For 6 crystals of four elements, the mean nearest-neighbour distance, effective electron mass and effective hole mass were calculated with PBE using ABINIT, and the values are given below.

```
crystal    structure  mean nearest-neighbour distance (Å)  electron mass (mₑ)  hole mass (mₑ)
LuTlSeS          R3m                                2.887                 0.9            0.29
TaAg2SbO6        R-3                                2.086                 0.3            1.95
AlGaInP3        Imm2                                2.423                 0.1            0.23
BaSc2B2O7        R32                                1.625                 0.6            2.69
Al2GaInP4         Cm                                2.404                 0.2            0.33
ScAl2GaN4         Cm                                1.935                 0.3            2.21
```

Of all entries, LuTlSeS has the largest mean nearest-neighbour distance, at 2.887 Å, while BaSc2B2O7 has the smallest, at 1.625 Å. Crystals with a larger mean nearest-neighbour distance tend to have a smaller effective hole mass. One exception is given by LuTlSeS, whose mean nearest-neighbour distance (2.887 Å) is larger than that of AlGaInP3 (2.423 Å) while its effective hole mass (0.29 mₑ) is larger than that of AlGaInP3 (0.23 mₑ).